Table of density of states near the Fermi level, work function, mean nearest-neighbour distance and surface energy for films that contain silicon

For 9 films that contain silicon, the density of states near the Fermi level, work function, mean nearest-neighbour distance and surface energy were calculated in the unnamed code with PBE, and the table collects the results.

```
crystal            crystal structure    film  DOS within 0.2 eV of the Fermi level (states/eV per atom)  work function (eV)  mean nearest-neighbour distance (Å)  surface energy (J/m²)
Zr3VRu3Si2(10-10)              P-62m  22.9 Å                                                       0.76               3.475                                2.598                    2.5
YNbBe2Si2(11-20)               P-3m1   3.7 Å                                                       0.82               4.064                                2.364                    1.9
HfVSi4(010)                     Amm2   8.9 Å                                                       0.51               4.453                                2.490                    1.6
TiVSi4(010)                     Amm2   7.0 Å                                                       0.54               4.500                                2.453                    1.8
CoNi2Si6(100)                 I4/mmm   3.8 Å                                                       0.51               4.508                                2.276                    1.4
LaMn2Si2(101)                 I4/mmm   3.8 Å                                                       0.82               4.620                                2.497                    1.7
Co2NiSi6(100)                   Immm   3.8 Å                                                       0.53               4.701                                2.296                    1.5
VSi3C4(11-20)                   P3m1   4.7 Å                                                       0.31               4.837                                1.832                    2.4
Ni2RuSi6(001)                   Immm  17.5 Å                                                       0.40               4.936                                2.359                    1.6
```

Where the density of states near the Fermi level was higher, the mean nearest-neighbour distance was usually larger too. A counterexample was YNbBe2Si2(11-20) compared with HfVSi4(010). Its density of states near the Fermi level of 0.82 states/eV per atom exceeded the 0.51 states/eV per atom of HfVSi4(010), but its mean nearest-neighbour distance of 2.364 Å was smaller than the 2.490 Å of HfVSi4(010).